Crystals that contain antimony: formation energy and volume per atom

Listed here are 14 crystals that contain antimony with their formation energy and volume per atom. The values come from calculations with rVV10, run in the unnamed plane-wave code.

| crystal | formation energy (eV/atom) | volume per atom (Å³) |
|---|---|---|
| BiSbS3 (C2/m) | -0.38 | 26.3 |
| Ge2BiSbSe5 (R3m) | -0.27 | 27.6 |
| Sb2TeSe (P3m1) | -0.17 | 31.4 |
| GeSn2Sb6Te9S3 (Cm) | -0.21 | 31.7 |
| SnSb2Te2Se2 (R3m) | -0.25 | 31.4 |
| TlSbTeSe (Pmm2) | -0.14 | 31.0 |
| BiSbTe3 (C2/m) | -0.11 | 35.1 |
| CdPtSb3 (I4mm) | 0.09 | 25.8 |
| AlGaSbAs (R3m) | -0.23 | 27.4 |
| GeSnSb4Te4Se4 (Cm) | -0.19 | 30.7 |
| BSbN2 (C2/m) | 0.00 | 14.1 |
| Bi3SbTe5Se (Cm) | -0.21 | 34.7 |
| CdSb4Te7 (P-3m1) | -0.15 | 33.3 |
| B3SbP4 (Amm2) | 0.57 | 19.4 |

Across these crystals, volumes per atom and formation energies vary without evident connection. Close in volume per atom at 26.3 Å³ and 25.8 Å³, BiSbS3 and CdPtSb3 stand well apart in formation energy, at -0.38 eV/atom and 0.09 eV/atom.